Table of band gaps for crystals of space group R3m that contain germanium

Calculated values, PW91 in FLEUR MaX-R8.1: band gaps for 6 crystals of space group R3m that contain germanium, one row per crystal. I used structures relaxed beforehand with PBEsol. I took the mean atomic mass from the formula, not from the calculations.

| crystal | band gap (eV) | mean atomic mass (u) |
|---|---|---|
| Si3Ge | 0.533 | 39.22 |
| ZnGeN2 | 0.000 | 41.51 |
| Li4ZnAg2Ge | 0.000 | 47.69 |
| ZrHfGeN | 0.000 | 89.09 |
| Ti2Pt2SiGe | 0.903 | 97.77 |
| Ge4SnTe5 | 0.428 | 104.72 |

I checked whether the mean atomic mass tracks the band gap, and in this set it does not in any clear way.